## Density, mean nearest-neighbour distance and density of states near the Fermi level across crystals that contain ruthenium

The following table covers 11 crystals that contain ruthenium and gives their density, mean nearest-neighbour distance and density of states near the Fermi level as calculated with LDA in SIESTA 5.4.2.

| crystal | density (g/cm³) | mean nearest-neighbour distance (Å) | DOS within 0.2 eV of the Fermi level (states/eV per atom) |
|---|---|---|---|
| PdRu (P-3m1) | 12.6 | 2.636 | 1.300 |
| Ru2P (antifluorite) | 9.5 | 2.368 | 1.221 |
| IrRu (WC type) | 18.1 | 2.645 | 0.853 |
| TiTaRu2 (P4/mmm) | 12.3 | 2.644 | 0.762 |
| TiNbRu2 (P4/mmm) | 9.8 | 2.637 | 0.748 |
| Al3RhRu2 (P-3m1) | 8.3 | 2.556 | 0.508 |
| Ta2RuW (P4/mmm) | 17.1 | 2.728 | 0.423 |
| Al4AgRhRu2 (R-3m) | 8.1 | 2.538 | 0.365 |
| SrRu2As2 (I4/mmm) | 7.8 | 2.593 | 0.326 |
| Al2CuRu (P4/mmm) | 7.1 | 2.543 | 0.296 |
| Ni2PdRuSi4 (Pm) | 7.2 | 2.304 | 0.214 |

The density of states near the Fermi level ranges from 0.214 states/eV per atom for Ni2PdRuSi4 up to 1.300 states/eV per atom for PdRu. The density of states near the Fermi level and the density mostly increase together across the table. Ru2P and Ta2RuW go the other way. Ru2P has the higher density of states near the Fermi level, 1.221 states/eV per atom against 0.423 states/eV per atom, and still its density is lower, 9.5 g/cm³ against 17.1 g/cm³. For the 3 crystals that contain aluminium, the density of states near the Fermi level averages 0.390 states/eV per atom. The rest average 0.731 states/eV per atom.